Calculated density, transverse speed of sound and Young's modulus of crystals of space group P-43m that contain sulfur

For 9 crystals of space group P-43m that contain sulfur, the density, transverse speed of sound and Young's modulus were calculated with PBEsol. The calculations were performed with Quantum ESPRESSO, and the results are collected in the table.

| crystal | density (g/cm³) | transverse speed of sound (km/s) | Young's modulus (GPa) |
|---|---|---|---|
| Be4SeS3 | 3.0 | 4.604 | 153.4 |
| Be4TeS3 | 3.4 | 4.128 | 140.7 |
| Hg4SeS3 | 7.7 | 1.393 | 41.2 |
| Zn3HgS4 | 5.3 | 2.281 | 73.6 |
| Na7LiS4 | 1.9 | 3.001 | 42.4 |
| Cd4SeS3 | 5.1 | 1.823 | 46.1 |
| Li3NbS4 | 1.8 | 1.882 | 16.5 |
| Hg4TeS3 | 7.7 | 1.311 | 36.7 |
| Zn4SeS3 | 4.5 | 2.689 | 86.3 |

In general, a higher density is accompanied by a lower transverse speed of sound. This trend is not followed by Be4TeS3 and Li3NbS4. For Be4TeS3, the density is 3.4 g/cm³ and the transverse speed of sound is 4.128 km/s, while for Li3NbS4 they are 1.8 g/cm³ and 1.882 km/s. Thus the density of Be4TeS3 is higher, but its transverse speed of sound is higher.

Descending the group in the series Zn4SeS3 4.5 g/cm³, Cd4SeS3 5.1 g/cm³, Hg4SeS3 7.7 g/cm³ leads to a higher density at every step. The mean density amounts to 6.9 g/cm³ for the 3 crystals that contain mercury and to 3.3 g/cm³ for all other crystals in the table.